# Results for films with (11-20) faces: minimum direct gap, surface energy and ionisation energy

The table lists the minimum direct gap, surface energy and ionisation energy of 7 films with (11-20) faces, calculated with PBEsol+D3(BJ) in SIESTA.

```
crystal          crystal structure   film  minimum direct gap (eV)  surface energy (J/m²)  ionisation energy (eV)
MgZnO2(11-20)                 P3m1  4.9 Å                      2.4                   1.78                   5.534
AlInP2(11-20)                  R3m  6.1 Å                      0.6                   1.12                   5.367
Sr2IN(11-20)                  R-3m  7.9 Å                      1.3                   0.90                   2.472
KBiS2(11-20)                  R-3m  6.2 Å                      0.8                   0.89                   4.179
MgHgS2(11-20)                  R3m  6.1 Å                      2.0                   0.74                   5.795
Zn3Cd2S5(11-20)                R3m  7.8 Å                      2.4                   0.71                   6.258
RbLaF4(11-20)                 R-3m  8.3 Å                      6.2                   0.65                   6.837
```

Of all entries, MgZnO2(11-20) reaches the highest surface energy (1.78 J/m²) and RbLaF4(11-20) the lowest (0.65 J/m²). In most pairs, the crystal with the higher surface energy has the lower ionisation energy. Compare MgZnO2(11-20) with Sr2IN(11-20): the surface energy is 1.78 J/m² against 0.90 J/m², while the ionisation energy is 5.534 eV against 2.472 eV, so MgZnO2(11-20) has the higher ionisation energy despite the higher surface energy. Split by whether they contain sulfur, the crystals differ in mean surface energy: 0.78 J/m² for those 3, 1.11 J/m² for the others.